**Calculated formation energy, mean nearest-neighbour distance and density for crystals that contain aluminium**

This report covers 9 crystals that contain aluminium. Their formation energy, mean nearest-neighbour distance and density were obtained from AM05 calculations carried out with SIESTA 5.4.2. The mean atomic mass is not a calculated property here. It is taken straight from the composition given by the formula.

<table>
<tr><th>crystal</th><th>formation energy (eV/atom)</th><th>mean atomic mass (u)</th><th>mean nearest-neighbour distance (Å)</th><th>density (g/cm³)</th></tr>
<tr><td>AlGa3H12 (R-3m)</td><td>0.148</td><td>15.5</td><td>1.76</td><td>2.07</td></tr>
<tr><td>AlGaIn2Te4 (I222)</td><td>−0.152</td><td>104.6</td><td>2.89</td><td>5.91</td></tr>
<tr><td>Al2GaInTe2Se2 (C2)</td><td>−0.317</td><td>81.5</td><td>2.66</td><td>5.04</td></tr>
<tr><td>AlIn3Pd2 (Cmmm)</td><td>−0.391</td><td>97.4</td><td>2.65</td><td>7.85</td></tr>
<tr><td>ScAlN2 (P3m1)</td><td>−1.610</td><td>25.0</td><td>1.95</td><td>3.37</td></tr>
<tr><td>AlInO3 (R3m)</td><td>−2.237</td><td>38.0</td><td>1.95</td><td>5.68</td></tr>
<tr><td>BaAl2SnO6 (P4/mmm)</td><td>−2.397</td><td>40.6</td><td>2.02</td><td>6.24</td></tr>
<tr><td>AlGaO3 (R3c)</td><td>−2.437</td><td>28.9</td><td>1.89</td><td>5.21</td></tr>
<tr><td>ScAlO3 (R-3c)</td><td>−3.335</td><td>24.0</td><td>1.92</td><td>4.21</td></tr>
</table>

Sorted from the highest density to the lowest density, the list starts with AlIn3Pd2 at 7.85 g/cm³ and ends with AlGa3H12 at 2.07 g/cm³. Crystals with a higher mean atomic mass tend to have a higher density as well, though this is not a strict rule. An example that breaks the trend is Al2GaInTe2Se2, which has a higher mean atomic mass than AlInO3 (81.5 u and 38.0 u) but a density that is lower (5.04 g/cm³ and 5.68 g/cm³). The lower density of Al2GaInTe2Se2 comes from the space its atoms fill. At 26.8 Å³ per atom, against 11.1 Å³ for AlInO3, this more than offsets their greater mass.

Bear in mind that these calculations say nothing about whether every crystal here can be made, and some are known only on paper.